**Calculated elastic constant C12 and Poisson's ratio for crystals of the NiAs type**

The table lists elastic constant C12 and Poisson's ratio for 6 crystals of the NiAs type. We compute every value with PET-OMat-S, running UPET.

```
crystal  C12 (GPa)  Poisson's ratio
ZrN          135.6            0.249
AgPt         116.9            0.348
AlCu         105.9            0.346
AuBi          74.5            0.461
CoRh          65.9            0.195
CuSn          56.0            0.316
```

Of all these crystals, CuSn shows the lowest elastic constant C12 at 56.0 GPa, while ZrN reaches 135.6 GPa, the highest elastic constant C12 here. Knowing the elastic constant C12 of a crystal here tells us little about its Poisson's ratio.